Results for Fermi velocity and mean nearest-neighbour distance of crystals of space group R3m

The table lists the Fermi velocity and mean nearest-neighbour distance of 8 crystals of space group R3m, as calculated with WC in SIESTA.

```
crystal   mean Fermi velocity (×10⁵ m/s)  mean nearest-neighbour distance (Å)
CdCuO2                             2.052                                 2.01
LuScBiSb                           7.095                                 2.96
InBAsP                             7.431                                 2.16
GaCuSeO                            3.018                                 2.13
GaCuO2                             1.803                                 1.91
GePb2C                             5.628                                 2.44
ZrSiGeC                            5.217                                 2.10
HfTiCN                             6.695                                 2.19
```

Where the mean nearest-neighbour distance is larger, the Fermi velocity is mostly higher too. One exception is given by GePb2C, whose mean nearest-neighbour distance (2.44 Å) is larger than that of InBAsP (2.16 Å) while its Fermi velocity (5.628 ×10⁵ m/s) is lower than that of InBAsP (7.431 ×10⁵ m/s).